**Electron affinity, ionisation energy and mean nearest-neighbour distance of films with (11-20) faces**

Below are the electron affinity, ionisation energy and mean nearest-neighbour distance of 10 films with (11-20) faces. All values were calculated with PBEsol using the unnamed code.

| crystal | crystal structure | film | electron affinity (eV) | ionisation energy (eV) | mean nearest-neighbour distance (Å) |
|---|---|---|---|---|---|
| NaNbO3(11-20) | R3c | 8.2 Å | 4.302 | 7.2 | 1.94 |
| ScInO3(11-20) | R3c | 8.1 Å | 4.526 | 6.6 | 2.04 |
| ZnS(11-20) | P6_3mc | 9.5 Å | 3.573 | 6.1 | 2.27 |
| Al2Ga3SbP4(11-20) | R3m | 3.9 Å | 3.775 | 5.5 | 2.32 |
| GaIn4P5(11-20) | R3m | 4.1 Å | 3.713 | 5.5 | 2.43 |
| AlGa4As5(11-20) | R3m | 6.0 Å | 4.926 | 5.1 | 2.44 |
| MgCdSeS(11-20) | P3m1 | 8.3 Å | 3.969 | 6.3 | 2.46 |
| CdHg4S5(11-20) | R3m | 6.2 Å | 4.583 | 5.6 | 2.48 |
| GaInAs2(11-20) | R3m | 8.3 Å | 3.941 | 5.0 | 2.49 |
| K4ZnP2(11-20) | R-3m | 13.9 Å | 2.281 | 2.8 | 2.76 |

Of the crystals in the table, K4ZnP2(11-20) has the largest mean nearest-neighbour distance, at 2.76 Å, and NaNbO3(11-20) the smallest, at 1.94 Å. As a rough rule here, the larger the mean nearest-neighbour distance, the lower the ionisation energy. Compare MgCdSeS(11-20) with Al2Ga3SbP4(11-20). The mean nearest-neighbour distance is larger for MgCdSeS(11-20) (2.46 Å against 2.32 Å), but the ionisation energy of MgCdSeS(11-20) is higher (6.3 eV against 5.5 eV).